# Crystals of space group I4/mmm compared by density and mean nearest-neighbour distance

Below are 13 crystals of space group I4/mmm with their density and mean nearest-neighbour distance. The values come from optB86b-vdW calculations in VASP 6.6.1.

| crystal | density (g/cm³) | mean nearest-neighbour distance (Å) |
|---|---|---|
| Sn4PbSe5 | 6.51 | 2.9938 |
| BaAl4 | 3.47 | 2.8586 |
| BaRh2As2 | 7.76 | 2.6472 |
| Pt2Si | 14.81 | 2.4813 |
| Th2BiN2 | 10.12 | 2.6080 |
| Li2GeN2 | 2.62 | 1.8481 |
| ScAg2 | 7.86 | 2.8963 |
| ScAu2 | 13.34 | 2.8644 |
| FeN | 7.03 | 2.0192 |
| BaRu2As2 | 7.69 | 2.6351 |
| BaZn2As2 | 6.08 | 2.7500 |
| Sc3Al2N5 | 4.17 | 2.0482 |
| ScCu2 | 6.40 | 2.6694 |

The largest mean nearest-neighbour distance belongs to Sn4PbSe5 (2.9938 Å) and the smallest to Li2GeN2 (1.8481 Å). The mean nearest-neighbour distance does not follow the density in any evident way in these data. The series ScCu2 2.6694 Å, ScAg2 2.8963 Å, ScAu2 2.8644 Å varies one element down a group, yet the mean nearest-neighbour distance shows no steady trend.